Point defects in crystals that contain oxygen: change in volume per atom and distance to the site's neighbours

This table gives calculated values of the change in volume per atom and distance to the site's neighbours for 7 point defects in crystals that contain oxygen. All calculations were carried out with WC in SIESTA.

| crystal | crystal structure | defect | change in volume (%) | mean distance to neighbours (Å) |
|---|---|---|---|---|
| SiO2 | C2 | B-doped, cell of 24 atoms | −10.181 | 1.4707 |
| SrNi4O8 | R-3m | 25% Co | −2.831 | 1.8793 |
| ZnO | zinc blende | 25% H | −2.342 | 1.9020 |
| GaInO3 | P6_3/mmc | 25% Ge | −0.988 | 2.1573 |
| NiO | rock salt | 12.5% Au | 6.789 | 2.3368 |
| CdO | rock salt | 12.5% As | 8.651 | 2.5408 |
| Mg3Zn2O5 | Immm | 20% As | 27.866 | 2.7158 |

Sorting by change in volume per atom instead of distance to the site's neighbours does not change the order of a single crystal. The distance to the site's neighbours ranges from 1.4707 Å for B-doped SiO2 to 2.7158 Å for Mg3Zn2O5 with 20% As.